### Calculated work function, density of states near the Fermi level and surface energy of films that contain tellurium

For 9 films that contain tellurium, the work function, density of states near the Fermi level and surface energy were calculated with PBE in GPAW. The values are given below.

```
crystal          crystal structure    film  work function (eV)  DOS within 0.2 eV of the Fermi level (states/eV per atom)  surface energy (J/m²)
CdTe(110)                rock salt   8.6 Å               4.834                                                       0.19                  0.250
PtSn3Te8(10-10)              P-3m1   3.7 Å               4.432                                                       0.25                  0.301
HfWTe8(110)                   P422  18.7 Å               3.972                                                       0.34                  0.147
Zn2CrTe3(010)                 Imm2  19.8 Å               4.839                                                       0.45                  0.229
CrTe(001)                rock salt  17.2 Å               4.091                                                       0.45                  0.318
Pd2TeSe(11-20)               P-6m2   6.1 Å               4.762                                                       0.50                  0.439
InCuTe2(010)                  C2/m   6.2 Å               4.493                                                       0.80                  0.327
ZrTe(001)                     Pnma  14.0 Å               3.751                                                       0.82                  1.040
Ta2NbTe6(010)                   Cm   3.6 Å               4.760                                                       0.86                  0.395
```

The surface energy and the density of states near the Fermi level tend to increase together. An exception is CdTe(110): its surface energy is higher than that of HfWTe8(110) (0.250 J/m² against 0.147 J/m²), yet its density of states near the Fermi level is lower (0.19 states/eV per atom against 0.34 states/eV per atom). The density of states near the Fermi level of Ta2NbTe6(010), 0.86 states/eV per atom, is the highest density of states near the Fermi level in the table. At the other end stands CdTe(110) with 0.19 states/eV per atom.